# Exercise: comparing formation energy and mean nearest-neighbour distance across crystals of space group C2/m

For this exercise, 9 crystals of space group C2/m were calculated with PBE in VASP, and the table gives their formation energy and mean nearest-neighbour distance. Unlike the other columns, the mean atomic mass comes straight from the formula and not from the calculations.

| crystal | formation energy (eV/atom) | mean atomic mass (u) | mean nearest-neighbour distance (Å) |
|---|---|---|---|
| TiNbMo2 | -0.07 | 83 | 2.72 |
| Nb3Mo4 | -0.12 | 95 | 2.76 |
| Fe2CoNi4Pd | -0.04 | 64 | 2.53 |
| Mg6ZnCdSe8 | -1.02 | 60 | 2.74 |
| HfW5N6 | -0.21 | 98 | 2.10 |
| Zr6CuAu2 | -0.33 | 112 | 2.94 |
| ZrTi2MoC4 | -0.67 | 41 | 2.18 |
| CoNiSb6 | -0.16 | 106 | 2.55 |
| NiCuAg2Au4Sn4 | -0.09 | 133 | 2.75 |

The highest formation energy in the table is that of Fe2CoNi4Pd, at -0.04 eV/atom. At the other end stands Mg6ZnCdSe8, with -1.02 eV/atom. Comparing the mean atomic mass and the formation energy column, we find no clear trend between them. Of the crystals in the table, 3 contain nickel. Their mean formation energy is -0.10 eV/atom, compared with -0.40 eV/atom for all the others.